### Ionisation energy and minimum direct gap across films with (110) faces

Using r2SCAN+D4 as implemented in the unnamed code, we obtain the ionisation energy and minimum direct gap of 9 films with (110) faces, shown in the table.

```json
[
  {"crystal": "Ag2O3(110)", "crystal structure": "Fdd2", "film": "16.2 Å", "ionisation energy (eV)": 6.3, "minimum direct gap (eV)": 0.3},
  {"crystal": "CdTe(110)", "crystal structure": "zinc blende", "film": "11.7 Å", "ionisation energy (eV)": 5.5, "minimum direct gap (eV)": 1.7},
  {"crystal": "Cd2SeS(110)", "crystal structure": "I-42d", "film": "8.4 Å", "ionisation energy (eV)": 6.1, "minimum direct gap (eV)": 1.9},
  {"crystal": "Cs5I2Cl3(110)", "crystal structure": "–", "film": "14 Å, I at the surface", "ionisation energy (eV)": 5.3, "minimum direct gap (eV)": 3.8},
  {"crystal": "Cu2SiS3(110)", "crystal structure": "Cmc2_1", "film": "16.3 Å", "ionisation energy (eV)": 5.4, "minimum direct gap (eV)": 1.8},
  {"crystal": "BeTe(110)", "crystal structure": "zinc blende", "film": "13.9 Å", "ionisation energy (eV)": 5.5, "minimum direct gap (eV)": 2.6},
  {"crystal": "CsCl(110)", "crystal structure": "–", "film": "14 Å, Cl at the surface", "ionisation energy (eV)": 5.7, "minimum direct gap (eV)": 5.2},
  {"crystal": "ThSiO4(110)", "crystal structure": "I4_1/amd", "film": "10.1 Å", "ionisation energy (eV)": 7.3, "minimum direct gap (eV)": 4.7},
  {"crystal": "AgGaS2(110)", "crystal structure": "I-42d", "film": "10.2 Å", "ionisation energy (eV)": 6.2, "minimum direct gap (eV)": 2.2}
]
```

Across the table, the ionisation energy does not follow the minimum direct gap in any clear way. CsCl(110) has the largest minimum direct gap in the table (5.2 eV), and Ag2O3(110) has the smallest minimum direct gap (0.3 eV).